Densities of states near the Fermi level of crystals of space group R-3m: Calculated Values

This table covers 20 crystals of space group R-3m. Their densities of states near the Fermi level come from LDA calculations run in CP2K 2026.2. The mean atomic mass comes from the chemical formula, not from the calculations.

<table>
<tr><th>crystal</th><th>mean atomic mass (u)</th><th>DOS within 0.2 eV of the Fermi level (states/eV per atom)</th></tr>
<tr><td>Ti2AsC</td><td>45.67</td><td>0.77</td></tr>
<tr><td>Sc4Te3</td><td>80.37</td><td>0.72</td></tr>
<tr><td>Ni3Pb2Se2</td><td>106.92</td><td>0.64</td></tr>
<tr><td>GaAlSb2</td><td>85.06</td><td>0.52</td></tr>
<tr><td>InTl</td><td>159.60</td><td>0.44</td></tr>
<tr><td>Cd6BiAs3</td><td>110.82</td><td>0.42</td></tr>
<tr><td>GaInTe2</td><td>109.94</td><td>0.40</td></tr>
<tr><td>CoNiSn4</td><td>98.74</td><td>0.37</td></tr>
<tr><td>CuBiTe2</td><td>131.93</td><td>0.36</td></tr>
<tr><td>CoNiGe4</td><td>68.02</td><td>0.32</td></tr>
<tr><td>Cu</td><td>63.55</td><td>0.29</td></tr>
<tr><td>Cd2TeS</td><td>96.12</td><td>0.26</td></tr>
<tr><td>AgAsSe2</td><td>85.18</td><td>0.20</td></tr>
<tr><td>AgSbSe2</td><td>96.89</td><td>0.19</td></tr>
<tr><td>CoNiSi4</td><td>38.33</td><td>0.17</td></tr>
<tr><td>Cd4TeS3</td><td>84.18</td><td>0.17</td></tr>
<tr><td>TiSnN2</td><td>48.65</td><td>0.17</td></tr>
<tr><td>SiC</td><td>20.05</td><td>0.15</td></tr>
<tr><td>Cd5TeS4</td><td>81.79</td><td>0.15</td></tr>
<tr><td>Bi</td><td>208.98</td><td>0.08</td></tr>
</table>

Of all entries, Ti2AsC reaches the highest density of states near the Fermi level (0.77 states/eV per atom) and Bi the lowest (0.08 states/eV per atom). Across the table, the mean atomic mass says little about the density of states near the Fermi level.

The density of states near the Fermi level increases step by step along CoNiSi4 0.17 states/eV per atom, CoNiGe4 0.32 states/eV per atom, CoNiSn4 0.37 states/eV per atom, where only one element changes down a group. With almost equal mean atomic masses of 80.37 u and 81.79 u, the crystals Sc4Te3 and Cd5TeS4 still differ in density of states near the Fermi level, at 0.72 states/eV per atom and 0.15 states/eV per atom.